The following table contains calculated values of the effective hole mass, density and volume per atom for 7 crystals of space group P-6m2. The calculations were performed in the unnamed code with r2SCAN. The mean atomic mass listed in the table is obtained from the formula and not from the calculations.

```
crystal     hole mass (mₑ)  density (g/cm³)  volume per atom (Å³)  mean atomic mass (u)
LuSc2AlO6              1.3              5.4                 11.94                  38.8
Lu2GaInO6              1.3              8.1                 12.85                  63.0
Sc2AlGaO6              1.2              4.4                 10.67                  28.3
RbSr2AsBr2             0.9              3.9                 35.55                  82.6
Al2GaInN4              0.6              5.3                 11.57                  36.8
La2BeSb2S              0.5              4.5                 34.86                  93.7
Sc3InN4                0.3              4.6                 13.72                  38.2
```

As a rule, though not without exceptions, the crystals with the higher mean atomic mass are also those with the larger volume per atom. The tendency is not followed by LuSc2AlO6 and Sc3InN4. Here LuSc2AlO6 has the higher mean atomic mass, 38.8 u compared with 38.2 u, while its volume per atom of 11.94 Å³ is smaller than the value of 13.72 Å³ for Sc3InN4. The largest volume per atom in the table belongs to RbSr2AsBr2 (35.55 Å³). The smallest belongs to Sc2AlGaO6 (10.67 Å³). The calculations say nothing about whether these crystals can be made, and some of them have so far existed only on paper.